## Crystals of space group R-3m, transverse speed of sound, elastic constant C13 and elastic constant C12

Calculated transverse speed of sound, elastic constant C13 and elastic constant C12 of 12 crystals of space group R-3m are given below. Method: PBEsol. Program: the unnamed code. Mean atomic mass is fixed by the formula and is not a calculated quantity.

```
crystal    mean atomic mass (u)  transverse speed of sound (km/s)  C13 (GPa)  C12 (GPa)
Mg2SeS                     39.9                             3.720       38.8       38.5
Y4GaAgHg2                 116.8                             1.895       48.1       54.4
Ga4C3                      45.0                             4.096       55.9      108.3
AlAg                       67.4                             1.966       69.5       97.3
Ga4InN5                    46.4                             4.172       92.1      134.9
Sc3AlN4                    27.2                             6.037       98.1      122.0
YGaN2                      46.7                             2.655      100.3      146.4
Hf2Al3Ir                  105.0                             3.060      100.5       92.5
Al4CoIr2                   78.8                             2.866      124.1      133.6
Ta2Nb3                    128.1                             2.081      159.6      158.7
Ta2BP                     100.9                             3.307      163.9      110.6
Nb2W3                     147.5                             2.630      204.4      187.6
```

As a tendency, elastic constant C12 is higher in crystals whose elastic constant C13 is higher. Against the tendency: elastic constant C13 163.9 GPa for Ta2BP and 100.3 GPa for YGaN2, elastic constant C12 110.6 GPa and 146.4 GPa. The elastic constant C12 of Ta2BP is thus lower despite its higher elastic constant C13. The mean elastic constant C13 is 74.1 GPa among the 4 crystals that contain gallium and 119.9 GPa among the others.